Listed in the table are the Young's modulus and transverse speed of sound of 12 crystals of space group Pm, computed with MACE-MPA-0 using the MACE 0.3.16 code. The column with the mean atomic mass follows from the formula alone, not from the calculations. It should be kept in mind that these calculations cannot show whether each crystal can be made. Some exist only on paper.

```
crystal      Young's modulus (GPa)  mean atomic mass (u)  transverse speed of sound (km/s)
Ti2Nb2CN                       237                 51.26                              3.74
Bi2SbAs5Te6                     37                119.99                              1.47
Co3NiSiGe                      220                 56.03                              3.15
Zn2CdCuO4                       71                 46.34                              2.10
TaNbV2O10                      127                 38.27                              3.22
Mg8TeSeS6                       44                 37.09                              2.59
Mg4ZnCdAs4                      51                 57.47                              2.12
Zn2CdSnO4                       35                 53.23                              1.43
TaNb2SbO10                     164                 46.32                              3.40
Mg8Te3Se2S3                     45                 51.96                              2.35
Co3Ni3Pd2                      210                 70.71                              2.88
Al2B2PN3                       184                 18.57                              4.78
```

As a rule, though not without exceptions, the crystals whose transverse speed of sound is higher also have a higher Young's modulus. Mg8TeSeS6 and Zn2CdCuO4 are an example that does not fit. Although the transverse speed of sound of Mg8TeSeS6 is higher (2.59 km/s, versus 2.10 km/s for Zn2CdCuO4), its Young's modulus is lower (44 GPa, versus 71 GPa). Comparing TaNbV2O10 with Co3Ni3Pd2 gives another counterexample. The transverse speed of sound of TaNbV2O10, at 3.22 km/s, is higher than the 2.88 km/s of Co3Ni3Pd2, whereas its Young's modulus, at 127 GPa, is lower than the 210 GPa found for Co3Ni3Pd2. At one end of the range is Al2B2PN3, whose transverse speed of sound is highest in the table at 4.78 km/s, and at the other end is Zn2CdSnO4, whose transverse speed of sound is lowest, at 1.43 km/s.